**Results for indium vacancies in crystals that contain phosphorus: calculated outward shift of the neighbours and defect formation energy**

Listed below are the outward shift of the neighbours and defect formation energy of 6 indium vacancies in crystals that contain phosphorus, as obtained from calculations at the PBEsol level with the unnamed code.

```
crystal    crystal structure                                      defect  mean outward shift of neighbours (Å)  defect formation energy (eV)
In5As2P2N                R3m  In vacancy (site 2 of 5), cell of 29 atoms                                   0.5                           2.8
AlGaInP3                  C2  In vacancy (site 2 of 2), cell of 35 atoms                                   0.2                           3.2
In6SbP5                   Cm  In vacancy (site 6 of 6), cell of 35 atoms                                  −0.3                           3.7
GaIn6P7                  R3m  In vacancy (site 2 of 6), cell of 41 atoms                                  −0.3                           4.1
GaIn3P4                   Cm  In vacancy (site 2 of 3), cell of 31 atoms                                  −0.3                           4.1
InBP2                    R3m                In vacancy, cell of 27 atoms                                  −0.4                          −0.2
```

No consistent tendency in the outward shift of the neighbours can be read from the defect formation energy for this set of crystals. Of all entries, the In vacancy in In5As2P2N has the largest outward shift of the neighbours and the In vacancy in InBP2 the smallest outward shift of the neighbours, at 0.5 Å and −0.4 Å respectively. All defects are taken as neutral. Their energies are given for atoms exchanged with the pure elements.